### Table of calculated density of states near the Fermi level and distance to the site's neighbours for point defects in crystals that contain tin

We calculated the density of states near the Fermi level and distance to the site's neighbours of 11 point defects in crystals that contain tin using r2SCAN as implemented in VASP, and the results are collected in the following table.

\begin{tabular}{lrrrr}
\hline
crystal & crystal structure & defect & DOS within 0.4 eV of the Fermi level (states/eV per atom) & mean distance to neighbours (Å) \\
\hline
Zr3Sn & Pm-3n & 12.5\% Ge & 1.208 & 3.08 \\
RuSn2 & I4/mcm & Pd-doped, cell of 24 atoms & 0.536 & 2.85 \\
PtSn & NiAs type & In-doped, cell of 32 atoms & 0.358 & 2.78 \\
PtSn4 & Ccce & 25\% Pd & 0.334 & 2.80 \\
TiCo2Sn & Heusler & Zn-doped, cell of 32 atoms & 0.330 & 2.57 \\
Cu2AuSn & Amm2 & 6.25\% Li & 0.281 & 2.80 \\
Si3Sn2C & P3m1 & Bi-doped, cell of 24 atoms & 0.190 & 2.87 \\
Si4Ge2SnC3 & P3m1 & P-doped, cell of 30 atoms & 0.168 & 2.22 \\
Si4Ge3Sn & P3m1 & As-doped, cell of 32 atoms & 0.157 & 2.49 \\
HfSnSe2S2 & – & 25\% Sb, sheet & 0.106 & 2.67 \\
SnGeSiC & P6\_3mc & Ga-doped, cell of 32 atoms & 0.085 & 2.40 \\
\hline
\end{tabular}

In general, a higher density of states near the Fermi level goes along with a larger distance to the site's neighbours in this set. For In-doped PtSn and Bi-doped Si3Sn2C the tendency does not hold. With 0.358 states/eV per atom, the density of states near the Fermi level of In-doped PtSn is higher than the 0.190 states/eV per atom of Bi-doped Si3Sn2C, yet its distance to the site's neighbours, 2.78 Å, is smaller than 2.87 Å.